Each row is one of 6 point defects in crystals that contain potassium. The maximum gap near the Fermi level and maximum atomic spin moment come from calculations with PBEsol. The program was GPAW.

```
crystal    crystal structure                                                              defect  max. gap near the Fermi level (eV)  max. spin moment of an atom (μB)
CsKAs2F12                P-1                                                            16.7% Si                                 5.2                              0.13
K3Ca2SbO6               Fddd                           K vacancy (site 2 of 2), cell of 23 atoms                                 2.9                              0.10
RbKTiCl6               F-43m                                   Rb interstitial, cell of 37 atoms                                 2.2                              0.21
CsKMnH6                F-43m                                         K vacancy, cell of 35 atoms                                 1.4                              2.58
K2Se                  I4/mmm  P-doped, +1.5% biaxial strain in the (001) plane, cell of 24 atoms                                 1.0                              0.26
KCrS2                   R-3m                                          Na-doped, cell of 28 atoms                                 0.9                              2.74
```

The maximum gap near the Fermi level ranges from 0.9 eV for Na-doped KCrS2 to 5.2 eV for CsKAs2F12 with 16.7% Si. Compare the maximum atomic spin moment with the maximum gap near the Fermi level. In most cases the crystal whose maximum atomic spin moment is larger has the smaller maximum gap near the Fermi level. Compare CsKAs2F12 with 16.7% Si and the K vacancy in K3Ca2SbO6. CsKAs2F12 with 16.7% Si has the larger maximum atomic spin moment, 0.13 μB against 0.10 μB. But its maximum gap near the Fermi level, 5.2 eV, is larger than the 2.9 eV of the K vacancy in K3Ca2SbO6.